Outward shift of the neighbours, defect formation energy and maximum shift of a host atom across a set of point defects in crystals that contain gallium

The table lists the outward shift of the neighbours, defect formation energy and maximum shift of a host atom of 9 point defects in crystals that contain gallium, all calculated with MACE-MPA-0 in MACE 0.3.16.

```
crystal,crystal structure,defect,mean outward shift of neighbours (Å),defect formation energy (eV),max. shift of a host atom (Å)
AgGaS2,I-42d,"S vacancy, cell of 31 atoms",-0.66,2.313,1.131
Sr2TaGaO6,I4/m,"O vacancy (4-fold site), cell of 29 atoms",-0.23,5.617,0.561
GaInN2,P-4m2,"N-on-Ga antisite, cell of 32 atoms",0.24,6.268,0.440
GaAlN2,P3m1,"Ga vacancy (site 3 of 3), cell of 47 atoms",0.14,6.325,0.312
GaIn2P3,P3m1,"Ga vacancy, cell of 23 atoms",-0.10,2.919,0.204
GaInSbP,R3m,"Ga-on-In antisite, −0.75% biaxial strain in the (0001) plane, cell of 28 atoms",-0.13,-0.164,0.150
AlGa3AsP3,P3m1,"Al-on-P antisite (next to 1 Al and 3 Ga), cell of 32 atoms",0.08,2.175,0.122
AlGa5P2N4,P3m1,"Al-on-Ga antisite (site 4 of 5), cell of 36 atoms",-0.06,-1.913,0.063
Al4GaN5,R3m,"Ga-on-Al antisite (site 4 of 4), cell of 40 atoms",0.05,1.843,0.057
```

The highest defect formation energy in the table belongs to the Ga vacancy in GaAlN2 (6.325 eV), the lowest to the Al-on-Ga antisite in AlGa5P2N4 (-1.913 eV). In general, a higher defect formation energy goes with a larger maximum shift of a host atom in this table.

With a defect formation energy of 6.325 eV, the Ga vacancy in GaAlN2 exceeds the S vacancy in AgGaS2 (2.313 eV) in this respect, yet the maximum shift of a host atom of the Ga vacancy in GaAlN2, 0.312 Å, is smaller than that of the S vacancy in AgGaS2, 1.131 Å. Averaged over the 4 crystals that contain phosphorus, the defect formation energy comes to 0.754 eV. For the others the mean is 4.473 eV.

The defects are neutral, and their energies are for atoms exchanged with the pure elements.